# Calculated net spin moments per atom for crystals of space group P4/mmm that contain palladium

This table lists the net spin moments per atom of 9 crystals of space group P4/mmm that contain palladium, calculated with WC in FLEUR. All calculations start from structures previously relaxed with PBE. The column of mean atomic mass is computed from composition, not from the calculations.

```
crystal   net moment per atom (μB)  mean atomic mass (u)
MnPd                          0.00                 80.68
MnPdO2                        0.00                 48.34
Mn2ZnPd                       0.00                 70.42
Ti6PdPt                       0.16                 73.59
MnFePd6                       1.09                 93.66
CoPd                          1.11                 82.68
Fe2PdPt                       1.66                103.30
MnFe2Pd3                      1.83                 80.98
MnFePd2                       1.89                 80.91
```

Of the crystals listed, 4 contain iron. Their mean net spin moment per atom is 1.62 μB, against 0.25 μB for the remainder. In general, a larger net spin moment per atom is accompanied by a higher mean atomic mass, with some exceptions. MnFePd2 and MnFePd6 run against the tendency: with a net spin moment per atom of 1.89 μB against 1.09 μB, MnFePd2 has the larger net spin moment per atom, whereas its mean atomic mass, 80.91 u against 93.66 u, is lower.